Table: mean nearest-neighbour distance and density of crystals of space group I4mm

Below: mean nearest-neighbour distance and density for 16 crystals of space group I4mm, as calculated with PBEsol in VASP 6.6.1. The mean atomic mass was added from the formula and did not come from the calculations.

| crystal | mean atomic mass (u) | mean nearest-neighbour distance (Å) | density (g/cm³) |
|---|---|---|---|
| HfCuPbO4 | 73.32 | 2.07 | 9.33 |
| In2AuSn2 | 132.81 | 3.11 | 9.24 |
| Ba3TaRhO7 | 67.32 | 2.16 | 7.58 |
| SmMn2AlAs | 72.43 | 2.54 | 7.10 |
| La3ScIn4 | 115.12 | 3.17 | 6.95 |
| CaVPbO4 | 51.75 | 2.06 | 6.85 |
| CuGe4Te2Se3 | 84.62 | 2.62 | 6.35 |
| IrWO5 | 65.15 | 1.85 | 6.33 |
| CaCuSnO4 | 40.90 | 2.04 | 5.83 |
| ScAlInN3 | 38.13 | 2.08 | 5.82 |
| Zr3HfSi4S4 | 57.73 | 2.58 | 5.82 |
| Sr4BiSb | 113.54 | 3.36 | 5.08 |
| YScV2Si4S4 | 39.69 | 2.52 | 4.24 |
| CsKMnF4 | 43.28 | 2.30 | 3.99 |
| ZrTiAl6 | 37.62 | 2.77 | 3.84 |
| VMoS5 | 43.88 | 2.19 | 2.47 |

The density was highest for HfCuPbO4 (9.33 g/cm³) and lowest for VMoS5 (2.47 g/cm³). A higher density tended to go with a higher mean atomic mass in this table. One case ran the other way: CaVPbO4, with the higher density (6.85 g/cm³ against 5.08 g/cm³ for Sr4BiSb), had a mean atomic mass of 51.75 u, lower than the 113.54 u of Sr4BiSb. Why Sr4BiSb was less dense than CaVPbO4 despite heavier atoms: each atom took up more room (37.1 Å³ against 12.5 Å³). With density equal to mean atomic mass over volume per atom, this was the full explanation. La3ScIn4 and CaVPbO4 had nearly the same density (6.95 g/cm³ and 6.85 g/cm³) but clearly different values of mean atomic mass (115.12 u and 51.75 u). Whether every one of these crystals can actually be made was not settled by the calculations, and some are known only on paper.